For 10 point defects in crystals that contain aluminium, the gap between filled and empty levels and maximum atomic spin moment were calculated with r2SCAN+D3(BJ), using the unnamed plane-wave code, and are given in the following table.

```
crystal    crystal structure                       defect  gap between filled and empty levels (eV)  max. spin moment of an atom (μB)
Al8Se5S3                P3m1   Cd-doped, cell of 48 atoms                                     0.210                              0.08
AlInO3              P6_3/mmc   Mg-doped, cell of 30 atoms                                     0.000                              0.14
AlP              zinc blende  P vacancy, cell of 53 atoms                                     0.000                              0.05
Al4Se3S                 P3m1   Cd-doped, cell of 32 atoms                                     0.000                              0.06
TiAl2O5                 Cmcm   Zn-doped, cell of 48 atoms                                     0.308                              0.25
AlGa3O6                   R3   Zn-doped, cell of 40 atoms                                     0.000                              0.13
AlGaO3                   R-3                       25% Zn                                     0.000                              0.15
Al2PBrCl2               P2/m   Zr-doped, cell of 24 atoms                                     0.589                              0.43
YAlO3                    R32   Ge-doped, cell of 40 atoms                                     0.746                              0.19
AlS                   P6_3mc   Sb-doped, cell of 48 atoms                                     0.615                              0.20
```

Crystals with a larger gap between filled and empty levels tend to have a larger maximum atomic spin moment as well. Of Cd-doped Al8Se5S3 and AlGaO3 with 25% Zn, it is Cd-doped Al8Se5S3 that has the larger gap between filled and empty levels (0.210 eV, against 0.000 eV for AlGaO3 with 25% Zn). Its maximum atomic spin moment, however, is smaller: 0.08 μB against 0.15 μB.